For this exercise we computed the band gap and formation energy of 12 crystals of three elements with PBE, using GPAW, and collected the results in the following table. Only the mean atomic mass stands apart here, as it is obtained from the formula and not from the calculations.

```json
[
  {"crystal": "InAu4Ge", "structure": "P-6m2", "band gap (eV)": 0.00, "formation energy (eV/atom)": -0.01, "mean atomic mass (u)": 163},
  {"crystal": "Au2PdSn", "structure": "F-43m", "band gap (eV)": 0.00, "formation energy (eV/atom)": -0.18, "mean atomic mass (u)": 155},
  {"crystal": "InRh2Ge3", "structure": "Fmm2", "band gap (eV)": 0.00, "formation energy (eV/atom)": -0.28, "mean atomic mass (u)": 90},
  {"crystal": "CaMgH4", "structure": "P2_1/m", "band gap (eV)": 2.37, "formation energy (eV/atom)": -0.35, "mean atomic mass (u)": 11},
  {"crystal": "ZrHfH2", "structure": "Pmm2", "band gap (eV)": 0.00, "formation energy (eV/atom)": -0.41, "mean atomic mass (u)": 68},
  {"crystal": "Pb5Se2S3", "structure": "Imm2", "band gap (eV)": 0.47, "formation energy (eV/atom)": -0.55, "mean atomic mass (u)": 129},
  {"crystal": "AlAgSe2", "structure": "I-42d", "band gap (eV)": 1.09, "formation energy (eV/atom)": -0.62, "mean atomic mass (u)": 73},
  {"crystal": "MgZnTe2", "structure": "Pmc2_1", "band gap (eV)": 1.57, "formation energy (eV/atom)": -0.66, "mean atomic mass (u)": 86},
  {"crystal": "NaNbO2", "structure": "P-3m1", "band gap (eV)": 0.00, "formation energy (eV/atom)": -1.67, "mean atomic mass (u)": 37},
  {"crystal": "Mg3ZnO4", "structure": "Imm2", "band gap (eV)": 2.44, "formation energy (eV/atom)": -2.33, "mean atomic mass (u)": 25},
  {"crystal": "CrAl3O6", "structure": "R3", "band gap (eV)": 2.39, "formation energy (eV/atom)": -2.68, "mean atomic mass (u)": 23},
  {"crystal": "CaIF", "structure": "P6_3/mmc", "band gap (eV)": 3.80, "formation energy (eV/atom)": -2.68, "mean atomic mass (u)": 62}
]
```

A mean band gap of 2.13 eV is found for the 3 crystals that contain magnesium, against 0.86 eV for all the others. On the whole, the band gap falls as the formation energy rises: where the formation energy is higher, the band gap is usually smaller. You can see an exception in CaMgH4 and NaNbO2: CaMgH4 has the higher formation energy of the two, -0.35 eV/atom compared with -1.67 eV/atom, and still its band gap (2.37 eV) is larger than that of NaNbO2 (0.00 eV). As is usual for PBE, the calculated band gaps tend to be smaller than the measured ones.